Results for crystals that contain yttrium: transverse speed of sound, longitudinal speed of sound, Poisson's ratio and shear modulus

The table below gives the transverse speed of sound, longitudinal speed of sound, Poisson's ratio and shear modulus of 19 crystals that contain yttrium. All values were calculated with MACE-MPA-0 in MACE.

| crystal | transverse speed of sound (km/s) | longitudinal speed of sound (km/s) | Poisson's ratio | shear modulus (GPa) |
|---|---|---|---|---|
| LaY3Cl12 (P-6) | 1.888 | 3.5 | 0.2890 | 12.0 |
| Y2Mg3As4 (P-43m) | 1.936 | 4.5 | 0.3843 | 12.9 |
| Y2PTe2Se (P-3m1) | 2.143 | 4.1 | 0.3153 | 26.8 |
| YPbPSe (P4/mmm) | 2.241 | 4.1 | 0.2823 | 32.3 |
| YGaN2 (Cm) | 2.604 | 5.4 | 0.3461 | 35.6 |
| Y2ScSb3 (Immm) | 2.526 | 4.4 | 0.2476 | 36.4 |
| SrY4PbO8 (Amm2) | 2.492 | 5.1 | 0.3403 | 36.8 |
| Y3C2I (P-3m1) | 2.791 | 5.0 | 0.2729 | 42.0 |
| YMgGe (Cmcm) | 3.085 | 5.1 | 0.2134 | 43.5 |
| Y2C2N4O (C2/c) | 3.358 | 7.0 | 0.3484 | 45.2 |
| YAs (rock salt) | 3.030 | 5.1 | 0.2306 | 50.1 |
| Y2NbBiO7 (Imma) | 3.406 | 6.3 | 0.2910 | 72.4 |
| YAlSi2O7 (C2) | 4.368 | 8.1 | 0.2976 | 72.5 |
| YMn6Ge5Sn (P-6m2) | 3.210 | 5.2 | 0.1987 | 77.7 |
| YAl2GaO6 (R32) | 4.045 | 7.8 | 0.3129 | 80.3 |
| YScAl2O6 (P-3m1) | 4.541 | 8.3 | 0.2875 | 85.9 |
| Y2Si3N4O3 (P-42_1m) | 4.691 | 8.3 | 0.2656 | 93.0 |
| YSc2Al2N5 (R3m) | 5.155 | 8.9 | 0.2484 | 122.6 |
| YSc4N5 (C2/m) | 5.675 | 9.0 | 0.1759 | 148.1 |

There is a tendency for the shear modulus to be higher when the transverse speed of sound is higher. The tendency does not hold for YGaN2 and SrY4PbO8. With 2.604 km/s against 2.492 km/s, YGaN2 has the higher transverse speed of sound, but with 35.6 GPa against 36.8 GPa, its shear modulus is lower. The mean shear modulus is 98.2 GPa for the 4 crystals that contain scandium and 48.9 GPa for all others. No crystal in the table exceeds the shear modulus of YSc4N5, which is 148.1 GPa, and none falls below that of LaY3Cl12, which is 12.0 GPa.